## Notes on crystals of space group Cmmm: volume per atom and density

The following 7 crystals of space group Cmmm were calculated with PBE. The program was VASP 6.6.1. The table shows their volume per atom and density. The mean atomic mass is not a result of the calculations. It follows directly from the formula.

```
crystal  mean atomic mass (u)  volume per atom (Å³)  density (g/cm³)
SiSn4                   100.6                  27.0             6.19
GeSn5                   111.0                  26.6             6.94
AgSi2                    54.7                  24.8             3.67
Al4B3P                   21.4                  15.8             2.26
SrHf2O5                  65.6                  13.9             7.82
Al3Ni5                   46.8                  11.7             6.62
LiBe4                     8.6                  10.9             1.31
```

A trend is visible. Crystals with a higher mean atomic mass mostly show a larger volume per atom. Not every pair follows this. GeSn5 has a mean atomic mass of 111.0 u, and SiSn4 one of 100.6 u. The volume per atom of GeSn5 is smaller, however, at 26.6 Å³ compared with 27.0 Å³.